**The net spin moment per atom and density of states near the Fermi level of films with (110) faces that contain zinc compared**

For this exercise we take 8 films with (110) faces that contain zinc and tabulate their net spin moment per atom and density of states near the Fermi level, values that were calculated with PBE using GPAW.

| crystal | crystal structure | film | net moment per atom (μB) | DOS within 0.2 eV of the Fermi level (states/eV per atom) |
|---|---|---|---|---|
| Mn2ZnAl(110) | P4/mmm | 3.9 Å | 1.7 | 0.93 |
| ZnFeCo2(110) | P4/mmm | 4.0 Å | 1.5 | 0.91 |
| Mn3Zn2Al(110) | P4/mmm | 7.8 Å | 1.5 | 0.90 |
| MnZn(110) | CsCl type | 12.7 Å | 1.6 | 0.74 |
| MnZn2Cu(110) | P4/mmm | 3.8 Å | 0.9 | 0.68 |
| ZnFeNiSn(110) | P4mm | 8.6 Å | 0.7 | 0.56 |
| MnZnPd2(110) | Pmmm | 6.7 Å | 1.1 | 0.42 |
| Zn2CuO3(110) | – | 10 Å, Cu at the surface | 0.1 | 0.33 |

Of all the crystals in the table, Mn2ZnAl(110) has the highest density of states near the Fermi level, 0.93 states/eV per atom, and Zn2CuO3(110) the lowest, 0.33 states/eV per atom. Broadly speaking, the crystals with a larger net spin moment per atom are also those with a higher density of states near the Fermi level, though the link is a tendency rather than a rule. MnZn(110) and ZnFeCo2(110) go against this tendency. MnZn(110) has the larger net spin moment per atom (1.6 μB against 1.5 μB), yet its density of states near the Fermi level is lower: 0.74 states/eV per atom against 0.91 states/eV per atom.